Effective hole mass, density and formation energy for a set of crystals of space group Amm2

For 12 crystals of space group Amm2 I computed effective hole mass, density and formation energy at the r2SCAN level in the unnamed code. The table gives the values.

```
crystal,hole mass (mₑ),density (g/cm³),formation energy (eV/atom)
SnH5CI3N2,0.1,3.45,-0.4261
Ga4In4As3P5,0.2,4.87,-0.4153
Al10GaInAs12,0.3,4.02,-0.5918
Zn7CdO8,0.5,5.91,-1.5558
Zr2TiPb3O9,0.6,7.90,-2.6492
Y3BiSe2O4,0.7,6.50,-2.8013
MgHgH3F,0.7,5.70,-0.5924
RbLuTi2O6,1.5,6.22,-3.1952
KScTi2O6,1.6,3.87,-3.1684
KScZr2O6,1.8,4.27,-3.3052
KScHf2O6,1.8,6.47,-3.3552
Ga4SiSnO10,2.5,5.57,-2.0992
```

Crystals with a larger effective hole mass mostly have a lower formation energy. An exception is Ga4SiSnO10: its effective hole mass (2.5 mₑ) is larger than that of RbLuTi2O6 (1.5 mₑ), yet its formation energy (−2.0992 eV/atom) is higher than that of RbLuTi2O6 (−3.1952 eV/atom). Of all the crystals, Ga4SiSnO10 has the largest effective hole mass, at 2.5 mₑ, and SnH5CI3N2 has the smallest, at 0.1 mₑ. Among the entries, 8 crystals contain oxygen. Their mean effective hole mass comes to 1.4 mₑ, while the remaining crystals give 0.3 mₑ.